The table lists the elastic constant C33, mean nearest-neighbour distance and elastic constant C11 of 18 crystals that contain lithium. The values were calculated with PET-OMAD-S in UPET.

```
crystal     structure  C33 (GPa)  mean nearest-neighbour distance (Å)  C11 (GPa)
LiCdC12        P6/mmm      119.3                                1.670        645
Li2TaSbO6        P4/m      453.9                                2.048        245
LiZnPt2        P4/mmm      212.1                                2.563        182
Li7NbO6            R3      173.5                                1.919        162
LiZn2          P6/mmm      114.8                                2.546        136
LiAg2       CdI2 type      121.5                                2.759        134
Li3P         P6_3/mmc      109.7                                2.458         99
Li2PdH4        I4/mmm       70.4                                1.797         95
CaLi2HfSn4     P4/mmm      121.3                                3.070         88
LiSbS2           R-3m       57.8                                2.688         86
Li2TaNbSe6        R-3      104.8                                2.554         82
Li2PbSbN       P4/mmm      107.7                                2.391         73
Li2CuS2         P-4m2       56.6                                2.339         70
CaLiY6          P-6m2       58.5                                3.484         51
Li3AgH8N4         I-4       48.7                                1.309         42
Li6ZnCu         P-6m2       54.7                                2.711         38
Li2PbBiSb        P4mm       43.5                                2.908         27
Li5Hg           P-6m2       34.0                                2.943         26
```

The table shows a tendency. The higher the elastic constant C11, the higher the elastic constant C33, in most cases. The tendency does not hold for LiCdC12 and Li7NbO6. The elastic constant C11 of LiCdC12 is higher: 645 GPa against 162 GPa. But its elastic constant C33 is lower: 119.3 GPa against 173.5 GPa.

LiZn2 is another exception. Its elastic constant C11 of 136 GPa is higher than that of CaLi2HfSn4 (88 GPa), yet its elastic constant C33 of 114.8 GPa is lower than the 121.3 GPa of CaLi2HfSn4. The elastic constant C11 of LiCdC12 is 645 GPa. This is the highest value in the table. The elastic constant C11 of Li5Hg is the lowest, at 26 GPa.